## Crystals that contain aluminium compared by minimum direct gaps

I calculated the minimum direct gaps for 19 crystals that contain aluminium with MS2, using GPAW 26.7.0, and put the results in the table below. Structural relaxation was done separately, with r2SCAN, before any of these values were calculated. The mean atomic mass doesn't come out of the calculations at all. It is fixed by the formula.

```
crystal             structure  minimum direct gap (eV)  mean atomic mass (u)
Al3GaIn2Sb6              P3m1                      0.2                  92.6
AlTlAsP                   R3m                      0.5                  84.3
AlCdAsSe                  R3m                      1.6                  73.3
ZnAlCuSe3                  Cm                      0.9                  65.5
Y2AlIn3N6                Amm2                      0.9                  52.8
Al2Ru                    Fddd                      1.2                  51.7
AlAs                 P4_2/mnm                      2.0                  51.0
AlGa4InP6                P3m1                      1.5                  50.5
AlB2As3                  P3m1                      1.3                  45.6
LuAlGa2O6                  R3                      3.6                  43.7
Al2AsP                   P3m1                      2.6                  40.0
Al4AsP3                    Pm                      2.2                  34.5
SrZrAl2O6               I-42m                      3.1                  32.9
ScAlN2                 P4/mmm                      1.1                  25.0
AlBP2                    P3m1                      1.9                  24.9
ScAlO3                 P4/mbm                      2.7                  24.0
ScAlO3       cubic perovskite                      2.7                  24.0
Sc2AlBN4                   Pm                      2.4                  23.0
AlPO4                     I-4                      6.3                  20.3
```

Going up in mean atomic mass, the minimum direct gap mostly goes down: a higher mean atomic mass tends to come with a smaller minimum direct gap. One exception is AlAs compared with ScAlN2: the mean atomic mass of AlAs is higher (51.0 u against 25.0 u), but its minimum direct gap is larger, at 2.0 eV against 1.1 eV. Likewise for LuAlGa2O6 and AlBP2, the mean atomic mass is higher for LuAlGa2O6 (43.7 u, compared with 24.9 u for AlBP2), and still the minimum direct gap of LuAlGa2O6 is larger (3.6 eV, compared with 1.9 eV). Averaged over the 5 crystals that contain oxygen, the minimum direct gap is 3.7 eV, compared with 1.4 eV for the others. The minimum direct gap ranges from 0.2 eV for Al3GaIn2Sb6 up to 6.3 eV for AlPO4. Keep in mind that calculations like these don't tell you whether all of these crystals can actually be made. Some of them exist only on paper.